Maximum atomic spin moment, maximum gap near the Fermi level and distance to the site's neighbours of point defects in crystals that contain molybdenum

Using VASP, I obtained the maximum atomic spin moment, maximum gap near the Fermi level and distance to the site's neighbours of 14 point defects in crystals that contain molybdenum at the r2SCAN level. These calculated values are listed in the table.

```
crystal,crystal structure,defect,max. spin moment of an atom (μB),max. gap near the Fermi level (eV),mean distance to neighbours (Å)
NiMoO4,P2/c,"Al-doped, cell of 24 atoms",1.56,1.19,1.925
W2MoSe2S4,–,"16.7% Fe, sheet",1.55,0.25,2.305
MoPO5,P4/n,10% N,0.85,1.38,1.654
Na2MoO4,spinel,"F-doped, cell of 28 atoms",0.71,3.12,2.039
W2Mo2Se3S5,–,"11.1% I, sheet",0.70,0.93,2.899
MoSeS,–,"12.5% Cl, sheet",0.69,1.02,2.583
Zn3MoN4,Pmn2_1,"O-doped, cell of 32 atoms",0.65,2.19,2.061
MoSe2,–,"14.3% V, sheet",0.63,1.00,2.490
Rb2MoO4,C2/m,"N-doped, cell of 28 atoms",0.55,2.69,1.849
MgMoO4,P2/c,"In-doped, cell of 24 atoms",0.55,2.46,2.157
CaMoO4,I4_1/a,6.25% N,0.53,1.96,1.838
W2MoSe3S3,–,"Br-doped, sheet, cell of 27 atoms",0.49,1.02,2.694
MoS2,–,"7.14% I, sheet",0.31,1.24,2.867
K2MoO4,spinel,12.5% V,0.24,4.32,1.721
```

In this set, the maximum gap near the Fermi level is largest for K2MoO4 with 12.5% V and smallest for W2MoSe2S4 with 16.7% Fe, at 4.32 eV and 0.25 eV respectively. As a rule, though not without exception, a crystal with a larger distance to the site's neighbours has a smaller maximum gap near the Fermi level here. This does not hold for F-doped Na2MoO4 and MoPO5 with 10% N. Although F-doped Na2MoO4 has the larger distance to the site's neighbours (2.039 Å against 1.654 Å), its maximum gap near the Fermi level (3.12 eV) is larger than that of MoPO5 with 10% N (1.38 eV). The mean maximum gap near the Fermi level is 0.84 eV among the 5 crystals that contain selenium and 2.28 eV among those that do not.